# Table of volume per atom, elastic constant C33, maximum zone-centre phonon frequency without LO shift and elastic constant C13: crystals that contain yttrium

Logged here are 18 crystals that contain yttrium with their volume per atom, elastic constant C33, maximum zone-centre phonon frequency without LO shift and elastic constant C13, computed at the MACE-MPA-0 level using MACE.

```
crystal,structure,volume per atom (Å³),C33 (GPa),"max. phonon at Γ, no LO shift (cm⁻¹)",C13 (GPa)
LiYHf2O6,P4/mmm,13.450,345,826,100.0
Ba2YTaO6,P4/mmm,15.787,233,771,62.6
CeYIr6B4,P6/mmm,13.590,313,740,191.3
YGa4InN6,P3m1,13.481,238,654,70.3
LuYO3,R-3c,14.098,172,634,65.5
La2YGaO6,R-3,13.908,202,623,63.7
Y3AlO6,R3,13.014,194,613,92.5
YScIn2O6,R3,13.363,199,580,102.0
Y4GaN5,R-3m,13.741,302,555,81.6
La4Y2O9,R3,15.697,134,505,77.4
LiYSeO,P3m1,19.246,204,475,34.4
LiYTeO,P3m1,21.205,113,440,30.4
CeYO3,P3m1,14.672,144,406,81.7
LiYTeSe,P3m1,26.413,66,291,6.2
Y2SbTe2S,P-3m1,27.659,46,259,30.2
Y2Ni3SbCl,R3m,18.783,97,231,46.3
LuYCu6,R-3m,16.970,91,208,53.1
YZr2Hf,P3m1,24.902,133,123,51.6
```

By and large, the volume per atom falls as the elastic constant C13 rises. Crystals whose elastic constant C13 is higher tend to have a volume per atom that is smaller. Compare CeYIr6B4 and Y3AlO6. Although CeYIr6B4 has the higher elastic constant C13 (191.3 GPa, with 92.5 GPa for Y3AlO6), its volume per atom is larger, at 13.590 Å³ against 13.014 Å³.